For 15 crystals of space group C2/m, the mean nearest-neighbour distance, Poisson's ratio, Debye temperature and Young's modulus below were calculated with PET-OMAD-S in UPET.

| crystal | mean nearest-neighbour distance (Å) | Poisson's ratio | elastic Debye temperature (K) | Young's modulus (GPa) |
|---|---|---|---|---|
| Na2Ag4S3 | 2.56 | 0.3566 | 191 | 34.5 |
| Ta3Nb4N7 | 2.16 | 0.3313 | 481 | 302.5 |
| La4SeSO4 | 2.53 | 0.3252 | 310 | 102.5 |
| Sc2Si2O7 | 1.71 | 0.3139 | 670 | 183.3 |
| TiTa2W2C5 | 2.14 | 0.2817 | 523 | 405.6 |
| Ti4V3N7 | 2.04 | 0.2751 | 793 | 368.6 |
| TaNb3V2C6 | 2.13 | 0.2634 | 652 | 394.6 |
| Sc6As2S | 2.61 | 0.2541 | 405 | 116.0 |
| Na3LuY2S6 | 2.74 | 0.2537 | 310 | 67.0 |
| HfWN2 | 2.20 | 0.2519 | 511 | 437.5 |
| Na3YIn2S6 | 2.70 | 0.2494 | 329 | 71.9 |
| ZrTiC2 | 2.21 | 0.2244 | 744 | 375.5 |
| Sc5InN6 | 2.22 | 0.2210 | 751 | 331.1 |
| WMoSi4 | 2.59 | 0.1888 | 620 | 389.0 |
| TiVB2 | 2.02 | 0.1673 | 921 | 434.9 |

- Crystals with a larger mean nearest-neighbour distance mostly have a lower Debye temperature.
- Compare Sc5InN6 and TiTa2W2C5: Sc5InN6 has the larger mean nearest-neighbour distance (2.22 Å, 2.14 Å), but the higher Debye temperature (751 K, 523 K).
- Another exception follows from Na3YIn2S6 and Na2Ag4S3. Although Na3YIn2S6 has a larger mean nearest-neighbour distance (2.70 Å, against 2.56 Å for Na2Ag4S3), its Debye temperature is higher: 329 K against 191 K.